**Maximum zone-centre phonon frequency without LO shift, minimum optical phonon frequency, density and lattice parameter a in crystals of space group Pmmm that contain sulfur, computed values**

For 10 crystals of space group Pmmm that contain sulfur, maximum zone-centre phonon frequency without LO shift, minimum optical phonon frequency, density and lattice parameter a were computed using PET-OMat-S in UPET 0.3.1, and the results are collected below.

| crystal | max. phonon at Γ, no LO shift (cm⁻¹) | min. optical phonon at Γ (cm⁻¹) | density (g/cm³) | a (Å) |
|---|---|---|---|---|
| LiSbS2 | 360.50 | -54.42 | 3.485 | 3.42 |
| MgSnS2 | 303.73 | -64.84 | 3.979 | 3.83 |
| ZnSnS2 | 272.18 | -147.43 | 4.959 | 3.75 |
| Ge2Sn2TeS3 | 216.89 | -162.57 | 5.138 | 4.08 |
| CdSnS2 | 231.82 | -51.78 | 5.345 | 3.99 |
| Cd2Sn2TeS3 | 216.21 | -86.46 | 5.721 | 4.08 |
| Sn4TeSe2S | 155.30 | -91.64 | 5.812 | 4.30 |
| Sn2Pb2TeS3 | 188.14 | -111.43 | 6.439 | 4.29 |
| Hg2Sn2TeS3 | 202.28 | -103.08 | 7.072 | 4.06 |
| Pb6Te3SeS2 | 172.78 | -78.76 | 7.696 | 4.45 |

The lattice parameter a ranges from 3.42 Å for LiSbS2 to 4.45 Å for Pb6Te3SeS2. The maximum zone-centre phonon frequency without LO shift mostly runs against the lattice parameter a here, with some exceptions. Compare Ge2Sn2TeS3 with Hg2Sn2TeS3. The lattice parameter a of Ge2Sn2TeS3 is 4.08 Å, that of Hg2Sn2TeS3 4.06 Å, and yet the maximum zone-centre phonon frequency without LO shift of Ge2Sn2TeS3 (216.89 cm⁻¹) is higher than that of Hg2Sn2TeS3 (202.28 cm⁻¹). Reading the phonon frequencies, a minus sign marks an imaginary mode, and an imaginary mode means the structure is unstable in this form.